### Computed density of states near the Fermi level, net spin moment per atom and degree of spin polarisation near the Fermi level of crystals of three elements

The table lists density of states near the Fermi level, net spin moment per atom and degree of spin polarisation near the Fermi level for 7 crystals of three elements. All values were calculated with PBE in FLEUR MaX-R8.1. Before these calculations, the structures had been relaxed with PBEsol.

```
crystal    structure  DOS within 0.2 eV of the Fermi level (states/eV per atom)  net moment per atom (μB)  degree of spin polarisation (%)
HoOs2Sn2      I4/mmm                                                       4.24                       0.7                               81
Fe2AsI         P-6m2                                                       1.00                       1.0                               54
Mn2PI           P3m1                                                       0.83                       1.9                               40
Mn5Co4Pd      P4/mmm                                                       0.75                       2.1                               69
Co5Si3Ge2     P4/mmm                                                       0.58                       0.3                               26
ZrVN2           Imm2                                                       0.54                       0.2                               20
Ga6FeMo         C2/m                                                       0.52                       0.3                               39
```

Mn5Co4Pd has the largest net spin moment per atom in the table, at 2.1 μB. ZrVN2 has the smallest, at 0.2 μB. Sorting by the degree of spin polarisation near the Fermi level roughly sorts the crystals by the net spin moment per atom as well, in the same direction. One exception involves HoOs2Sn2 and Mn2PI. Of the two, HoOs2Sn2 has the higher degree of spin polarisation near the Fermi level, 81 % to 40 %. Its net spin moment per atom, at 0.7 μB, is smaller than the 1.9 μB of Mn2PI.